### Effective hole mass, effective electron mass and band gap of crystals of space group Pmm2 from calculation

For this numerical experiment the effective hole mass, effective electron mass and band gap of 7 crystals of space group Pmm2 were calculated with r2SCAN, using GPAW, and the results are collected in the following table. Before these calculations, the crystal structures had been relaxed with PBEsol. The column giving the mean atomic mass is determined by the formula of each crystal rather than by the calculations.

| crystal | hole mass (mₑ) | electron mass (mₑ) | band gap (eV) | mean atomic mass (u) |
|---|---|---|---|---|
| Ga4SbAsP2 | 0.170 | 0.109 | 0.826 | 67 |
| GaIn3P4 | 0.189 | 0.093 | 1.254 | 67 |
| B4SbAsP2 | 0.254 | 0.299 | 0.776 | 38 |
| Ga5InP6 | 0.271 | 0.321 | 1.742 | 54 |
| Al4SbAsP2 | 0.368 | 0.276 | 0.825 | 46 |
| BaZrHfPbO6 | 0.634 | 0.592 | 3.838 | 71 |
| BaZrSnPbO6 | 0.717 | 0.462 | 3.695 | 65 |

On the whole, the effective hole mass is larger where the effective electron mass is larger, even if not every pair of crystals follows this pattern. One pair that departs from this trend is Ga4SbAsP2 and GaIn3P4. Although the effective electron mass of Ga4SbAsP2 is larger (0.109 mₑ compared with 0.093 mₑ), its effective hole mass of 0.170 mₑ is smaller than the 0.189 mₑ found for GaIn3P4. The effective electron mass decreases steadily along B4SbAsP2 0.299 mₑ, Al4SbAsP2 0.276 mₑ, Ga4SbAsP2 0.109 mₑ, a series in which one element descends through its group while the rest of the formula is kept.